For 13 films that contain titanium, the work function and density of states near the Fermi level were calculated with LDA, using VASP 6.6.1. The results are gathered in the table below. These calculations start from structures that had been relaxed with PBEsol, not with the method used for the values themselves.

| crystal | crystal structure | film | work function (eV) | DOS within 0.2 eV of the Fermi level (states/eV per atom) |
|---|---|---|---|---|
| Ti2CN(110) | P4/mmm | 8.5 Å | 3.872 | 0.266 |
| HfTiN2(10-10) | P-3m1 | 7.9 Å | 4.312 | 0.403 |
| TiNiSi2(100) | Pmn2_1 | 7.6 Å | 4.527 | 0.472 |
| ZrTiSi4(010) | Amm2 | 3.6 Å | 4.524 | 0.958 |
| TiGe2(100) | Fddd | 5.0 Å | 4.264 | 0.727 |
| TiW2(001) | Fmmm | 13.3 Å | 5.273 | 1.018 |
| TiSi2(001) | Cmcm | 8.9 Å | 4.712 | 0.353 |
| TiSi(001) | Pnma | 5.0 Å | 4.521 | 1.255 |
| Ti3Fe2Ru(110) | – | 12 Å, Ru at the surface | 4.962 | 0.649 |
| TiTaRu2(100) | Pmma | 8.8 Å | 4.858 | 0.620 |
| TiWO4(100) | Pmma | 7.9 Å | 4.900 | 0.268 |
| Ti3Ag(0001) | P6_3/mmc | 7.2 Å | 4.518 | 1.869 |
| HfTi2Nb3C6(100) | C2/m | 13.3 Å | 4.160 | 0.363 |

No clear connection between the work function and the density of states near the Fermi level can be seen among the crystals listed. Of all the crystals listed, TiW2(001) has the largest work function, at 5.273 eV. The smallest work function belongs to Ti2CN(110), at 3.872 eV. ZrTiSi4(010) and Ti3Ag(0001) have nearly the same work function (4.524 eV and 4.518 eV), but clearly different densities of states near the Fermi level: 0.958 states/eV per atom and 1.869 states/eV per atom.